## Minimum direct gaps of crystals that contain oxygen

The values of minimum direct gaps below were calculated, not measured. They cover 10 crystals that contain oxygen and were obtained with rSCAN in GPAW 26.7.0. Structure relaxation was done separately, with PBE. The mean atomic mass is not a result of the calculations. It follows from the formula.

| crystal | structure | mean atomic mass (u) | minimum direct gap (eV) |
|---|---|---|---|
| ZrHf3O8 | P-43m | 62.89 | 4.88 |
| LaYO3 | P3m1 | 55.16 | 4.87 |
| Rb2TaNbO6 | Fm-3m | 54.08 | 2.07 |
| ScIn3O6 | R3 | 48.54 | 2.63 |
| LaLuAl2O6 | I-42m | 46.38 | 4.42 |
| K2TaNbO6 | Fm-3m | 44.80 | 2.16 |
| Li2TaNbO6 | R-3 | 38.37 | 3.37 |
| Si2SnO6 | C2 | 30.10 | 4.04 |
| TiSiO4 | Cmmm | 23.32 | 1.48 |
| SiO2 | P4_12_12 | 20.03 | 6.16 |

Between the mean atomic mass and the minimum direct gap, this table shows no clear connection. LaYO3 and Rb2TaNbO6 have nearly the same mean atomic mass, 55.16 u and 54.08 u. Their minimum direct gap differs clearly: 4.87 eV against 2.07 eV. These results do not tell us whether every crystal here can be made. Some of them exist only on paper.